## Calculated bulk modulus and band gap of crystals that contain indium

For this screening we calculated the bulk modulus and band gap of 13 crystals that contain indium using r2SCAN as implemented in the unnamed code, and the results are collected in the table.

```
crystal,bulk modulus (GPa),band gap (eV)
ScAl2InN4 (Pmmm),226.6,2.515
In2CdSe4 (I-4),30.0,1.455
Al2InSb3 (Imm2),51.5,1.280
AlGaIn2As2P2 (Fmm2),71.3,1.186
AlGa2In3Sb6 (C222),48.5,0.310
Ti2InNi2P (R3m),146.5,0.281
Al2In2Sb3As (Amm2),52.5,0.219
AlIn (P4/mmm),54.1,0.000
MgIn2Sn (Cmmm),46.2,0.000
GaIn3As4 (P3m1),56.6,0.000
Y2InCu (P4/mmm),67.8,0.000
Ca3In2 (P4/mbm),32.5,0.000
Y3Sc2InP6 (P3m1),92.9,0.000
```

Among these crystals, ScAl2InN4 has the highest bulk modulus, at 226.6 GPa, while In2CdSe4 has the lowest bulk modulus, at 30.0 GPa. Sorting by band gap leaves the bulk modulus without a clear pattern.